**Calculated volume per atom, maximum zone-centre phonon frequency without LO shift and lattice parameter c of crystals with the hcp structure**

For 15 crystals with the hcp structure, the volume per atom, maximum zone-centre phonon frequency without LO shift and lattice parameter c were calculated with SevenNet-0 using SevenNet 0.13.0, and the results are collected in the following table.

```
crystal  volume per atom (Å³)  max. phonon at Γ, no LO shift (cm⁻¹)  c (Å)
Ni                       10.8                                 323.8   4.06
Co                       10.8                                 265.4   4.01
Cu                       11.8                                 237.0   4.17
Fe                       10.3                                 217.5   3.89
Sc                       24.6                                 172.7   5.33
Nb                       19.0                                 169.9   5.22
Pd                       15.5                                 167.4   4.56
Ru                       14.0                                 160.7   4.29
Ag                       18.1                                 154.8   4.82
Ir                       14.6                                 102.6   4.46
Zr                       23.5                                  99.7   5.24
Ta                       18.8                                  97.7   4.98
Hf                       22.5                                  87.8   5.14
Ti                       17.4                                  81.9   4.70
Sn                       28.0                                  48.7   5.56
```

Sorting the crystals by volume per atom reveals a general tendency for the lattice parameter c to be larger where the volume per atom is larger. Comparing Hf with Nb shows a departure from the tendency: Hf has the larger volume per atom (22.5 Å³ versus 19.0 Å³) but the smaller lattice parameter c (5.14 Å versus 5.22 Å). Among all entries, the largest volume per atom is found for Sn and the smallest volume per atom for Fe, with values of 28.0 Å³ and 10.3 Å³ respectively.